Gap between filled and empty levels and maximum atomic spin moment computed for point defects in crystals that contain selenium

What follows are calculated gap between filled and empty levels and maximum atomic spin moment for 7 point defects in crystals that contain selenium. I did the calculations in VASP at the r2SCAN level. The structures themselves come from an earlier relaxation with PBEsol.

```
crystal       crystal structure                                              defect  gap between filled and empty levels (eV)  max. spin moment of an atom (μB)
RbLiSe                   P4/nmm                 Li-on-Se antisite, cell of 24 atoms                                     0.101                             0.034
In4Se3S                       –                                     12.5% Cd, sheet                                     0.218                             0.130
Al2TeSe                       –                                     16.7% As, sheet                                     0.426                             0.251
Mo4Se7S                       –  Mo vacancy (next to 6 Se), sheet, cell of 35 atoms                                     0.000                             0.266
Mg2Cd4Te3Se3               P3m1                          Sb-doped, cell of 36 atoms                                     0.060                             0.286
LaLuSc2Se6                 P3m1          Sc vacancy (site 2 of 2), cell of 29 atoms                                     0.000                             0.308
MgSe                zinc blende                          Fe-doped, cell of 54 atoms                                     0.000                             3.445
```

Where the maximum atomic spin moment is larger, the gap between filled and empty levels is mostly smaller. Compare Al2TeSe with 16.7% As with the Li-on-Se antisite in RbLiSe. The maximum atomic spin moment of Al2TeSe with 16.7% As is 0.251 μB, that of the Li-on-Se antisite in RbLiSe 0.034 μB, but the gap between filled and empty levels of Al2TeSe with 16.7% As, 0.426 eV, is larger than that of the Li-on-Se antisite in RbLiSe, 0.101 eV.